Using MACE 0.3.16 with MACE-MPA-0, we calculated the longitudinal speed of sound and transverse speed of sound of 12 crystals of space group Imm2. The table summarises these values. The mean atomic mass is not a calculated result. It follows directly from the chemical formula.

```
crystal     mean atomic mass (u)  longitudinal speed of sound (km/s)  transverse speed of sound (km/s)
SiC                           20                                9.93                             5.431
Fe3CoB4                       34                                8.13                             4.813
Ti2Mo2CN3                     43                                8.16                             4.193
ZrHfTiN3                      60                                6.98                             3.827
Zr3HfNbN5                     62                                6.92                             3.567
TaCrN2                        65                                6.28                             3.401
TaVN2                         65                                6.65                             3.368
HfTi2WO8                      49                                6.46                             3.357
Al4InAs2P3                    47                                6.30                             3.327
Mg2Zn3O5                      32                                6.49                             3.191
FeCoNi                        58                                5.61                             2.910
AlGaTlP3                      66                                5.11                             2.626
```

For the transverse speed of sound, the two extremes are SiC, at 5.431 km/s, and AlGaTlP3, at 2.626 km/s. There is a general tendency for the longitudinal speed of sound to be higher in crystals whose transverse speed of sound is higher. Compare TaCrN2 with Mg2Zn3O5. Although the transverse speed of sound of TaCrN2 (3.401 km/s) is higher than that of Mg2Zn3O5 (3.191 km/s), the longitudinal speed of sound of TaCrN2 (6.28 km/s) is lower than that of Mg2Zn3O5 (6.49 km/s).